Calculations with PBEsol in VASP 6.6.1 gave the elastic constant C33, effective electron mass and Debye temperature of 12 crystals of space group R3m. The table shows the results.

| crystal | C33 (GPa) | electron mass (mₑ) | elastic Debye temperature (K) |
|---|---|---|---|
| ZnBe3SeS3 | 188 | 0.377 | 501.14 |
| AlBAs2 | 228 | 0.318 | 467.15 |
| MgZnO2 | 224 | 0.243 | 465.48 |
| HfGeO3 | 130 | 0.616 | 362.70 |
| Al5SbAs4 | 133 | 0.320 | 354.21 |
| MgCdO2 | 208 | 0.181 | 332.59 |
| Ge2TeSe | 57 | 0.330 | 263.46 |
| Zn3CdHgS5 | 131 | 0.117 | 253.28 |
| MgZnSe2 | 97 | 0.125 | 249.47 |
| Cd4HgS5 | 95 | 0.072 | 204.66 |
| Cd2SeS | 90 | 0.074 | 198.75 |
| CdPb3Te2Se2 | 71 | 0.174 | 173.12 |

The elastic constant C33 tends to follow the Debye temperature. When the Debye temperature is higher, the elastic constant C33 is mostly higher. An exception is Ge2TeSe. Its Debye temperature of 263.46 K is higher than the 204.66 K of Cd4HgS5. Its elastic constant C33 of 57 GPa is lower than the 95 GPa of Cd4HgS5. Among these crystals, 5 contain cadmium. Their mean Debye temperature is 232.48 K. For the rest it is 380.52 K.